We begin with a table of 19 point defects in crystals that contain germanium. It shows the change in volume per atom and distance to the site's neighbours of each crystal, calculated in VASP 6.6.1 with r2SCAN.

```json
[
  {"crystal": "Si2Ge", "crystal structure": "P3m1", "defect": "As-doped, cell of 24 atoms", "change in volume (%)": 0.283, "mean distance to neighbours (Å)": 2.44},
  {"crystal": "Si4Ge3Sn2C3", "crystal structure": "P3m1", "defect": "11.1% N", "change in volume (%)": 0.383, "mean distance to neighbours (Å)": 1.84},
  {"crystal": "Si3Ge4C", "crystal structure": "P3m1", "defect": "Ga-doped, cell of 32 atoms", "change in volume (%)": -0.134, "mean distance to neighbours (Å)": 2.33},
  {"crystal": "GePb4C3", "crystal structure": "P-4m2", "defect": "8.33% B", "change in volume (%)": -0.098, "mean distance to neighbours (Å)": 2.34},
  {"crystal": "AlGeP", "crystal structure": "P3m1", "defect": "Pb-doped, cell of 24 atoms", "change in volume (%)": 2.697, "mean distance to neighbours (Å)": 2.61},
  {"crystal": "SiGe2", "crystal structure": "I-4m2", "defect": "25% Sb", "change in volume (%)": 10.059, "mean distance to neighbours (Å)": 2.62},
  {"crystal": "Si3Ge2SnC2", "crystal structure": "Pmm2", "defect": "25% Bi, +3% biaxial strain in the (001) plane", "change in volume (%)": 4.132, "mean distance to neighbours (Å)": 2.71},
  {"crystal": "CuIrGeS4", "crystal structure": "Imma", "defect": "Si-doped, cell of 28 atoms", "change in volume (%)": -1.115, "mean distance to neighbours (Å)": 2.34},
  {"crystal": "ThGeO4", "crystal structure": "I4_1/amd", "defect": "Ta-doped, cell of 36 atoms", "change in volume (%)": -3.129, "mean distance to neighbours (Å)": 2.24},
  {"crystal": "Ti2SiGe", "crystal structure": "Pmma", "defect": "25% Sb", "change in volume (%)": 3.744, "mean distance to neighbours (Å)": 2.74},
  {"crystal": "Si9Ge7", "crystal structure": "P3m1", "defect": "14.3% As", "change in volume (%)": 0.656, "mean distance to neighbours (Å)": 2.43},
  {"crystal": "PdGe", "crystal structure": "Pnma", "defect": "25% Si", "change in volume (%)": -2.050, "mean distance to neighbours (Å)": 2.62},
  {"crystal": "Ru4SiGe3", "crystal structure": "R3", "defect": "Ir-doped, cell of 32 atoms", "change in volume (%)": 0.385, "mean distance to neighbours (Å)": 2.78},
  {"crystal": "Si5Ge", "crystal structure": "Cm", "defect": "25% Sb", "change in volume (%)": 1.778, "mean distance to neighbours (Å)": 2.58},
  {"crystal": "Si8Ge7C", "crystal structure": "Amm2", "defect": "7.14% Sb", "change in volume (%)": 1.424, "mean distance to neighbours (Å)": 2.55},
  {"crystal": "CdCu2GeSe4", "crystal structure": "I-42m", "defect": "6.25% As", "change in volume (%)": -0.103, "mean distance to neighbours (Å)": 2.42},
  {"crystal": "GePb", "crystal structure": "zinc blende", "defect": "25% Bi", "change in volume (%)": 3.005, "mean distance to neighbours (Å)": 2.81},
  {"crystal": "SiGe2Sn", "crystal structure": "P-4m2", "defect": "25% Sb", "change in volume (%)": 6.704, "mean distance to neighbours (Å)": 2.74},
  {"crystal": "GeSn", "crystal structure": "wurtzite", "defect": "Ga-doped, cell of 36 atoms", "change in volume (%)": -1.456, "mean distance to neighbours (Å)": 2.49}
]
```

The change in volume per atom ranges from -3.129 % for Ta-doped ThGeO4 to 10.059 % for SiGe2 with 25% Sb. The table suggests a connection between distance to the site's neighbours and change in volume per atom. Crystals with a larger distance to the site's neighbours usually show a larger change in volume per atom as well. The tendency does not hold for every pair. Compare PdGe with 25% Si and Si4Ge3Sn2C3 with 11.1% N: PdGe with 25% Si has the larger distance to the site's neighbours (2.62 Å against 1.84 Å), while its change in volume per atom is smaller (-2.050 % against 0.383 %). A further exception concerns Ir-doped Ru4SiGe3 and SiGe2 with 25% Sb: Ir-doped Ru4SiGe3 has the larger distance to the site's neighbours (2.78 Å against 2.62 Å), yet its change in volume per atom is smaller than that of SiGe2 with 25% Sb (0.385 % against 10.059 %). For Pb-doped AlGeP the distance to the site's neighbours is 2.61 Å and for SiGe2 with 25% Sb it is 2.62 Å, almost the same value. The change in volume per atom, on the other hand, is 2.697 % for Pb-doped AlGeP and 10.059 % for SiGe2 with 25% Sb.